# Calculated change in volume per atom, density of states near the Fermi level and distance to the site's neighbours for mercury-doped crystals

For 10 mercury-doped crystals, the change in volume per atom, density of states near the Fermi level and distance to the site's neighbours given below were obtained from r2SCAN calculations performed in VASP 6.6.1.

| crystal | crystal structure | defect | change in volume (%) | DOS within 0.4 eV of the Fermi level (states/eV per atom) | mean distance to neighbours (Å) |
|---|---|---|---|---|---|
| Li2GaIr | F-43m | Hg-doped, cell of 32 atoms | 2.4 | 0.273 | 2.6809 |
| AlPd | CsCl type | Hg-doped, cell of 32 atoms | 1.7 | 0.313 | 2.7876 |
| NbAl10W | P312 | Hg-doped, cell of 48 atoms | 1.2 | 0.370 | 2.8714 |
| In2Pt | antifluorite | Hg-doped, cell of 24 atoms | 0.2 | 0.391 | 2.8300 |
| Ti2NbAl9 | C2/m | Hg-doped, cell of 24 atoms | 1.9 | 0.388 | 2.8751 |
| Al5Co2 | P6_3/mmc | Hg-doped, cell of 28 atoms | 2.6 | 0.333 | 2.6515 |
| TiAl6Mo | P4/mmm | Hg-doped, cell of 32 atoms | 1.4 | 0.305 | 2.8314 |
| AlB2 | P6/mmm | Hg-doped, cell of 24 atoms | 5.9 | 0.144 | 2.5247 |
| GaCuSn2O6 | R3 | Hg-doped, cell of 40 atoms | 2.4 | 0.553 | 2.3772 |
| In2Au | antifluorite | Hg-doped, cell of 24 atoms | 0.3 | 0.314 | 2.9064 |

With 5.9 %, Hg-doped AlB2 shows the largest change in volume per atom of the crystals listed, whereas Hg-doped In2Pt shows the smallest change in volume per atom, 0.2 %. For the majority of entries, a larger distance to the site's neighbours is accompanied by a smaller change in volume per atom. Hg-doped Ti2NbAl9 and Hg-doped In2Pt depart from this tendency. Hg-doped Ti2NbAl9 has the larger distance to the site's neighbours (2.8751 Å against 2.8300 Å), yet its change in volume per atom (1.9 %) is larger than that of Hg-doped In2Pt (0.2 %).